### Summary: product of resistivity and mean free path, basal-plane Drude plasma energy, mean nearest-neighbour distance and density of crystals that contain molybdenum

I calculated the product of resistivity and mean free path, basal-plane Drude plasma energy, mean nearest-neighbour distance and density of 19 crystals that contain molybdenum with PBE, using GPAW 26.7.0, and the values are collected below.

| crystal | structure | resistivity × mean free path (×10⁻¹⁶ Ω m²) | basal-plane Drude plasma energy (eV) | mean nearest-neighbour distance (Å) | density (g/cm³) |
|---|---|---|---|---|---|
| MoSi2C3 | P3m1 | 29.238 | 2.853 | 1.92 | 4.6 |
| MoSiC2 | P-4m2 | 8.147 | 5.518 | 1.95 | 5.2 |
| TiAl2Mo | P4/mmm | 12.708 | 3.690 | 2.76 | 5.2 |
| TiMoGe | R3m | 10.191 | 4.483 | 2.59 | 6.7 |
| TiMoC | R3m | 13.717 | 3.216 | 2.11 | 6.7 |
| TiMoC | P3m1 | 20.431 | 2.121 | 2.12 | 6.8 |
| TiMoN | R3m | 11.515 | 4.212 | 2.09 | 7.1 |
| MoB2 | P6/mmm | 5.262 | 7.791 | 1.97 | 7.4 |
| VMoC | P3m1 | 9.808 | 4.716 | 2.06 | 7.5 |
| AlCuMo2 | P4/mmm | 9.491 | 6.407 | 2.63 | 8.0 |
| TaMoSi2 | R-3m | 8.123 | 4.912 | 2.52 | 8.4 |
| MoC | WC type | 16.609 | 4.322 | 2.20 | 8.6 |
| NbMo2 | I4/mmm | 8.295 | 7.445 | 2.76 | 9.6 |
| NiMo | P4/mmm | 5.546 | 7.148 | 2.63 | 9.7 |
| RuMo | R-3m | 4.747 | 9.023 | 2.75 | 11.1 |
| HfMoC | P3m1 | 21.142 | 2.300 | 2.19 | 11.1 |
| TaMoN | R3m | 9.443 | 4.584 | 2.16 | 12.6 |
| WMo2 | I4/mmm | 6.900 | 7.862 | 2.74 | 13.1 |
| IrMo | R-3m | 5.415 | 8.632 | 2.76 | 16.0 |

The highest basal-plane Drude plasma energy I found is that of RuMo (9.023 eV). The lowest basal-plane Drude plasma energy is that of TiMoC (P3m1) (2.121 eV). Most crystals with a higher basal-plane Drude plasma energy have a smaller product of resistivity and mean free path. One exception is MoSi2C3: its basal-plane Drude plasma energy is higher than that of TiMoC (P3m1) (2.853 eV against 2.121 eV), yet its product of resistivity and mean free path is larger (29.238 ×10⁻¹⁶ Ω m² against 20.431 ×10⁻¹⁶ Ω m²). Averaged over the 7 crystals that contain carbon, the basal-plane Drude plasma energy is 3.578 eV, against 6.349 eV for the rest.

PBE usually gives volumes slightly larger than measured ones, and so densities that are slightly too low.